### Volume per atom, Poisson's ratio and elastic constant C33 of crystals of space group R-3m that contain oxygen

Each row of the table is one of 16 crystals of space group R-3m that contain oxygen. The columns hold volume per atom, Poisson's ratio and elastic constant C33. These were obtained from calculations with PET-OMat-S in UPET 0.3.1.

<table>
<tr><th>crystal</th><th>volume per atom (Å³)</th><th>Poisson's ratio</th><th>C33 (GPa)</th></tr>
<tr><td>AlCuO2</td><td>10.198</td><td>0.305</td><td>527</td></tr>
<tr><td>Al2CO</td><td>10.149</td><td>0.233</td><td>386</td></tr>
<tr><td>CuRhO2</td><td>11.987</td><td>0.404</td><td>372</td></tr>
<tr><td>ScAuO2</td><td>14.193</td><td>0.373</td><td>331</td></tr>
<tr><td>Zn2Ni3O5</td><td>9.724</td><td>0.317</td><td>288</td></tr>
<tr><td>Mn2Ni3O5</td><td>10.214</td><td>0.283</td><td>282</td></tr>
<tr><td>NiO</td><td>9.431</td><td>0.284</td><td>281</td></tr>
<tr><td>AuPO2</td><td>13.366</td><td>0.381</td><td>278</td></tr>
<tr><td>PtSnO2</td><td>15.133</td><td>0.413</td><td>278</td></tr>
<tr><td>AuAsO2</td><td>14.887</td><td>0.400</td><td>270</td></tr>
<tr><td>Li2Cr3SO8</td><td>10.380</td><td>0.266</td><td>268</td></tr>
<tr><td>AuSbO2</td><td>17.747</td><td>0.446</td><td>199</td></tr>
<tr><td>Na2MgMn3O8</td><td>11.405</td><td>0.312</td><td>196</td></tr>
<tr><td>Sr3Mn2O8</td><td>14.234</td><td>0.319</td><td>172</td></tr>
<tr><td>YbMnO2</td><td>12.398</td><td>0.315</td><td>161</td></tr>
<tr><td>Li3Fe3PtO8</td><td>10.331</td><td>0.297</td><td>138</td></tr>
</table>

The Poisson's ratio ranges from 0.233 for Al2CO to 0.446 for AuSbO2. Crystals with a higher Poisson's ratio mostly have a larger volume per atom as well.

The tendency does not hold for every pair. For Zn2Ni3O5, the Poisson's ratio is higher than for Li2Cr3SO8 (0.317 and 0.266), but the volume per atom is smaller (9.724 Å³ and 10.380 Å³). Of the crystals in the table, 4 contain gold. Their mean Poisson's ratio is 0.400. For the rest the mean is 0.312.